We report the shear modulus, elastic constant C44 and volume per atom of 8 crystals that contain titanium. The values were obtained from SevenNet-l3i5 calculations in SevenNet 0.13.0.

```
crystal	shear modulus (GPa)	C44 (GPa)	volume per atom (Å³)
TiO2 (P6_222)	8.4	3	20.210
Sr2TiPbO6 (P4mm)	29.4	33	15.061
ZrHfTiGeO8 (I-4)	40.8	37	10.831
SrTiO3 (R3m)	41.4	25	12.370
TiAl2W3C2 (P3m1)	63.3	62	13.521
TiMoN2 (R-3m)	69.2	105	9.955
Sr3Ti2NbO9 (P4/mmm)	83.9	74	12.782
HfTi4CrN6 (P3m1)	85.5	76	9.810
```

There is a tendency for the elastic constant C44 to be lower where the volume per atom is larger. The tendency does not hold for TiAl2W3C2 and SrTiO3. Although TiAl2W3C2 has a larger volume per atom, 13.521 Å³ compared with 12.370 Å³, its elastic constant C44 of 62 GPa is higher than the 25 GPa of SrTiO3.